## Band gaps for crystals that contain gallium

The table lists band gaps for 16 crystals that contain gallium, calculated with revPBE in Quantum ESPRESSO. All geometries come from an earlier relaxation with PBE. The mean atomic mass follows directly from the composition and was not calculated. With revPBE, band gaps usually come out smaller than measured.

```
crystal              band gap (eV)  mean atomic mass (u)
GaIn2Sb3 (Cc)                0.000                110.77
AlGaIn2Sb4 (Pm)              0.000                101.67
Zr6Ga2Pt (P-62m)             0.000                 97.99
GaIn3SbAs3 (R3m)             0.000                 95.09
Ga3SbAs2 (P3m1)              0.000                 80.13
Ga2TeS2 (I4_1md)             2.074                 66.23
Ga3As2P (P3m1)               0.595                 65.00
Ga5AsP4 (I-4)                1.380                 54.74
Ga6Si2B (P-62m)              0.000                 53.92
Ga3InO6 (Cm)                 1.479                 42.00
AlGa7N8 (Cm)                 2.073                 39.19
Zn2Ga2O5 (P6_3/mmc)          1.226                 38.91
Ga3AlN4 (Pm)                 2.331                 36.52
ScGaO3 (R3c)                 3.700                 32.54
Al4GaInN6 (Cm)               2.355                 31.38
Al3GaB2N6 (P3m1)             3.643                 21.36
```

Among the 4 crystals that contain antimony, the mean band gap is 0.000 eV. Among the others it is 1.738 eV. Crystals with a larger band gap mostly have a lower mean atomic mass. The trend fails for Ga2TeS2 against Zn2Ga2O5. Band gap: 2.074 eV and 1.226 eV. Mean atomic mass: 66.23 u and 38.91 u. So Ga2TeS2 has the larger band gap, yet its mean atomic mass is higher. The tendency also fails for Ga3As2P and Ga6Si2B. With 0.595 eV against 0.000 eV, Ga3As2P has the larger band gap, while its mean atomic mass is higher: 65.00 u against 53.92 u.